Calculated Poisson's ratio, mean nearest-neighbour distance, transverse speed of sound and longitudinal speed of sound for crystals that contain hafnium

This table collects calculated Poisson's ratio, mean nearest-neighbour distance, transverse speed of sound and longitudinal speed of sound for 12 crystals that contain hafnium. The method throughout is SevenNet-0, and the program is SevenNet.

<table>
<tr><th>crystal</th><th>structure</th><th>Poisson's ratio</th><th>mean nearest-neighbour distance (Å)</th><th>transverse speed of sound (km/s)</th><th>longitudinal speed of sound (km/s)</th></tr>
<tr><td>Hf3MoN4</td><td>P-6m2</td><td>0.3571</td><td>2.229</td><td>2.56</td><td>5.434</td></tr>
<tr><td>HfTaC</td><td>R3m</td><td>0.3708</td><td>2.227</td><td>2.07</td><td>4.577</td></tr>
<tr><td>HfTi2N3</td><td>Immm</td><td>0.3164</td><td>2.161</td><td>3.73</td><td>7.206</td></tr>
<tr><td>HfTi2VO8</td><td>Cm</td><td>0.3594</td><td>1.882</td><td>3.15</td><td>6.720</td></tr>
<tr><td>Hf2V</td><td>P-6m2</td><td>0.4090</td><td>2.829</td><td>1.33</td><td>3.393</td></tr>
<tr><td>BaSrHfTiO6</td><td>F-43m</td><td>0.2602</td><td>2.180</td><td>3.76</td><td>6.598</td></tr>
<tr><td>Hf3VO8</td><td>Cm</td><td>0.3627</td><td>1.956</td><td>2.53</td><td>5.446</td></tr>
<tr><td>Hf2Nb3N5</td><td>I4/mmm</td><td>0.3435</td><td>2.212</td><td>3.14</td><td>6.439</td></tr>
<tr><td>Hf4CN3</td><td>Pm-3m</td><td>0.3117</td><td>2.282</td><td>2.88</td><td>5.501</td></tr>
<tr><td>ZrHf5N2</td><td>C2</td><td>0.3893</td><td>2.245</td><td>1.80</td><td>4.220</td></tr>
<tr><td>Hf2TaNi2Si3</td><td>Cm</td><td>0.3809</td><td>2.427</td><td>2.17</td><td>4.952</td></tr>
<tr><td>ZrHf2CN</td><td>R3m</td><td>0.3593</td><td>2.229</td><td>2.30</td><td>4.906</td></tr>
</table>

As a rule, crystals with a larger mean nearest-neighbour distance have a lower longitudinal speed of sound, though the tendency is not strict. One exception is Hf4CN3. Its mean nearest-neighbour distance is larger than that of HfTaC (2.282 Å against 2.227 Å), yet its longitudinal speed of sound is higher (5.501 km/s against 4.577 km/s). The same departure from the tendency also appears for BaSrHfTiO6 and Hf3VO8: the mean nearest-neighbour distance of BaSrHfTiO6 is larger (2.180 Å versus 1.956 Å), but its longitudinal speed of sound is higher, at 6.598 km/s compared with 5.446 km/s. HfTaC and Hf2Nb3N5 have nearly the same mean nearest-neighbour distance (2.227 Å and 2.212 Å), but clearly different longitudinal speeds of sound: 4.577 km/s and 6.439 km/s.